The following table gives the surface energy and mean nearest-neighbour distance of 14 films with (101) faces. The values are results of SevenNet-0 calculations carried out in SevenNet 0.13.0.

| crystal | crystal structure | film | surface energy (J/m²) | mean nearest-neighbour distance (Å) |
|---|---|---|---|---|
| Tl2Au(101) | I4/mcm | 6.8 Å | 0.21 | 2.90 |
| Th3Si2(101) | P4/mbm | 3.6 Å | 1.34 | 2.80 |
| Zr2TaGe2(101) | P4/mbm | 9.9 Å | 1.98 | 2.67 |
| MnPt(101) | P4/mmm | 8.9 Å | 1.24 | 2.65 |
| NiMo(101) | P4/mmm | 10.7 Å | 2.23 | 2.57 |
| La2BiO2(101) | I4/mmm | 11.6 Å | 0.48 | 2.50 |
| FeNi(101) | P4/mmm | 12.3 Å | 1.80 | 2.47 |
| CsMn2P2(101) | I4/mmm | 7.4 Å | 0.83 | 2.46 |
| RbFe2As2(101) | I4/mmm | 3.6 Å | 0.92 | 2.45 |
| BaNi2P2(101) | I4/mmm | 3.8 Å | 0.72 | 2.35 |
| Bi2SeO2(101) | I4/mmm | 3.7 Å | 0.33 | 2.32 |
| CoNiSi4(101) | P4/mmm | 12.3 Å | 0.85 | 2.29 |
| Ni2B(101) | I4/mcm | 6.5 Å | 1.94 | 2.01 |
| SiO2(101) | rutile | 6.8 Å | 1.56 | 1.65 |

No crystal in the table exceeds Tl2Au(101) in mean nearest-neighbour distance (2.90 Å), and none falls below SiO2(101) (1.65 Å). As far as this table goes, the surface energy does not follow the mean nearest-neighbour distance in any clear way. The mean nearest-neighbour distance hardly separates FeNi(101) (2.47 Å) from RbFe2As2(101) (2.45 Å), yet the surface energy does, at 1.80 J/m² and 0.92 J/m².